Mean nearest-neighbour distance, formation energy and band gap for a set of crystals that contain cadmium

This data set holds 12 crystals that contain cadmium with their mean nearest-neighbour distance, formation energy and band gap, all calculated with r2SCAN using VASP.

```
crystal,structure,mean nearest-neighbour distance (Å),formation energy (eV/atom),band gap (eV)
In2Cd3SnO8,Cm,2.111,-1.52,0.573
Mg3Cd2Se2S3,R3m,2.485,-1.25,2.382
Mg2Cd2Te2SeS,Pmm2,2.612,-0.96,1.607
Cd3Cu4O7,Imm2,2.013,-0.87,0.000
CdS,R3m,2.547,-0.80,1.565
Cd2TeSe,C222,2.707,-0.65,1.000
Zn2Cd4Se3S3,P-3m1,2.709,-0.62,0.000
Cd4TeSeS2,I-4m2,2.731,-0.57,0.000
Cd5Hg3Te6SeS,P1,2.723,-0.45,0.343
NaCdP,P6_3mc,2.656,-0.37,0.533
CdSn2As2,R-3m,2.791,-0.08,0.000
TiCd,R-3m,2.939,0.10,0.000
```

A higher formation energy tended to go with a larger mean nearest-neighbour distance in this table. Not every pair followed it. Cd3Cu4O7 had a higher formation energy than Mg3Cd2Se2S3 (−0.87 eV/atom against −1.25 eV/atom), but a mean nearest-neighbour distance of 2.013 Å, which was smaller than the 2.485 Å of Mg3Cd2Se2S3. TiCd came out with the highest formation energy (0.10 eV/atom), while In2Cd3SnO8 had the lowest (−1.52 eV/atom).

These calculations did not show whether all of these crystals can be made, and some of them exist only on paper.